Calculated distance to the site's neighbours and maximum gap near the Fermi level of cadmium-doped crystals

Using VASP 6.6.1 at the PBEsol level, the distance to the site's neighbours and maximum gap near the Fermi level were worked out for 16 cadmium-doped crystals, as the table shows.

```
crystal,crystal structure,defect,mean distance to neighbours (Å),max. gap near the Fermi level (eV)
AgCl,rock salt,"Cd-doped, cell of 32 atoms",2.69,0.55
LiIn2AgTe4,I-4,"Cd-doped, cell of 32 atoms",2.83,0.58
InAlN2,P3m1,"Cd-doped, cell of 32 atoms",2.21,0.64
AlGa2In3P6,P3m1,"Cd-doped, cell of 36 atoms",2.54,0.65
Ga2HgSe4,I-4,"Cd-doped, cell of 35 atoms",2.64,0.87
Al3AsP2,C222,"Cd-doped, cell of 24 atoms",2.54,1.00
AlSb,zinc blende,"Cd-doped, cell of 54 atoms",2.75,1.06
AlGa5P6,P3m1,"Cd-doped, cell of 36 atoms",2.50,1.15
AlAs,zinc blende,"Cd-doped, cell of 32 atoms",2.59,1.28
AlGa3P4,P-43m,"Cd-doped, cell of 32 atoms",2.48,1.42
ScInN2,R-3m,"Cd-doped, cell of 28 atoms",2.36,1.88
ZnS,P6_3mc,"Cd-doped, cell of 32 atoms",2.47,2.00
LiTa2AgO6,R3,"Cd-doped, cell of 40 atoms",2.21,2.09
Mg2ZnO3,C2/m,"Cd-doped, cell of 36 atoms",2.25,2.21
Mg3Zn5S8,Pm,"Cd-doped, cell of 32 atoms",2.50,2.23
AlN,zinc blende,"Cd-doped, cell of 32 atoms",2.17,2.99
```

The largest maximum gap near the Fermi level belonged to Cd-doped AlN (2.99 eV), the smallest to Cd-doped AgCl (0.55 eV). Where the maximum gap near the Fermi level was larger, the distance to the site's neighbours was usually smaller. The tendency did not hold for Cd-doped AlAs and Cd-doped InAlN2. Although Cd-doped AlAs had the larger maximum gap near the Fermi level, 1.28 eV against 0.64 eV, its distance to the site's neighbours was larger (2.59 Å against 2.21 Å). Averaged over the 3 crystals that contain zinc, the maximum gap near the Fermi level came to 2.15 eV. For the others it was 1.24 eV.